# Calculated band gaps for crystals of space group P4/mmm

For 9 crystals of space group P4/mmm, the band gaps were calculated with PBE0 using VASP, and the table gives the results. The crystal structures were relaxed beforehand with PBE. Unlike the other columns, the mean atomic mass follows directly from the formula.

| crystal | band gap (eV) | mean atomic mass (u) |
|---|---|---|
| Cs2SnPbBr6 | 2.5 | 107 |
| HfSnPb2O6 | 4.3 | 81 |
| CdPbF4 | 5.3 | 66 |
| ScAlBi2O6 | 2.4 | 59 |
| Sr2HfTiO6 | 4.6 | 50 |
| Sr3ZrTi2O9 | 3.9 | 40 |
| BaCaTi2O6 | 3.9 | 37 |
| ScGaN2 | 1.1 | 36 |
| SrCaF4 | 9.6 | 34 |

In this table, the band gap and the mean atomic mass show no clear relation. Of all entries, SrCaF4 reaches the largest band gap (9.6 eV) and ScGaN2 the smallest (1.1 eV).